Using GPAW 26.7.0 at the LDA level, we have calculated the band gaps of 14 crystals that contain selenium. The results are collected in the table below. All structures had been optimised with r2SCAN before the present calculations. The column for mean atomic mass is taken from the formula and is not a result of the calculations.

| crystal | structure | band gap (eV) | mean atomic mass (u) |
|---|---|---|---|
| ZnPtTeSe | P4/mmm | 0.000 | 116.76 |
| ZnGaCuSe3 | Cm | 0.000 | 72.59 |
| SnSeS | I2_12_12_1 | 1.389 | 76.58 |
| Y2CdSe4 | spinel | 0.439 | 86.59 |
| NbCu3Se2S2 | Cmm2 | 1.419 | 63.20 |
| Tl3BiSe3 | R3m | 0.881 | 151.29 |
| CdHgSeS | Pmm2 | 0.000 | 106.01 |
| BaHgGeSe4 | Ama2 | 1.238 | 103.78 |
| VCu3Se4 | I-43m | 0.000 | 69.68 |
| Pb2SeS | P4/mmm | 0.147 | 131.36 |
| GaAuSe2 | P-3m1 | 0.000 | 106.16 |
| AlCd2AgSe4 | I-42m | 0.578 | 84.44 |
| Pb2TeSe | P4mm | 0.460 | 155.24 |
| Pb2TeSe | Cm | 0.467 | 155.24 |

For the crystals listed, knowledge of the mean atomic mass gives little indication of the band gap.